Below, 16 films that contain zinc are compared by their surface energy and mean nearest-neighbour distance. Every entry is a calculated result, obtained with SevenNet-0 in SevenNet.

```
crystal          crystal structure    film  surface energy (J/m²)  mean nearest-neighbour distance (Å)
MgZn3O4(010)                  Amm2   4.0 Å                   2.41                                 1.96
Mg3Zn2O5(100)                 C2/m  12.9 Å                   2.25                                 2.03
MgZn4O5(100)                  C2/m  17.4 Å                   1.59                                 2.06
SrZnO2(010)                   Pnma   8.3 Å                   1.17                                 2.05
ScZnInO4(11-20)                R3m   5.1 Å                   1.02                                 1.98
MgZn2O3(010)                  Imm2   9.7 Å                   0.92                                 1.95
ZnO(110)               zinc blende   9.8 Å                   0.87                                 1.95
Zn3CdO4(010)                    Cm   8.3 Å                   0.72                                 1.98
ZnSiP2(110)                  I-42d   9.5 Å                   0.64                                 2.26
Zn2Al5(100)                   C2/m  14.1 Å                   0.60                                 2.73
Zn2Al3(001)                   C2/m  17.9 Å                   0.51                                 2.77
MgZn3S4(100)                Pmn2_1   7.7 Å                   0.46                                 2.32
Zn4HgS5(11-20)                 R3m   5.8 Å                   0.37                                 2.32
ZnCuSe2(11-20)                 R3m   5.9 Å                   0.34                                 2.40
Zn3HgS4(010)                    Cm   5.8 Å                   0.31                                 2.33
ZnCuTe2(11-20)                P3m1   4.1 Å                   0.17                                 2.54
```

A larger mean nearest-neighbour distance usually goes together with a lower surface energy in this table. The tendency does not hold for Mg3Zn2O5(100) and ZnO(110). Of the two, Mg3Zn2O5(100) has the larger mean nearest-neighbour distance, at 2.03 Å compared with 1.95 Å. Its surface energy, however, is higher: 2.25 J/m² compared with 0.87 J/m². The tendency is broken once more by Zn2Al3(001) in comparison with Zn3HgS4(010). Of the two, Zn2Al3(001) shows the larger mean nearest-neighbour distance, 2.77 Å as opposed to 2.33 Å. Its surface energy of 0.51 J/m² is higher than that of Zn3HgS4(010), which is 0.31 J/m².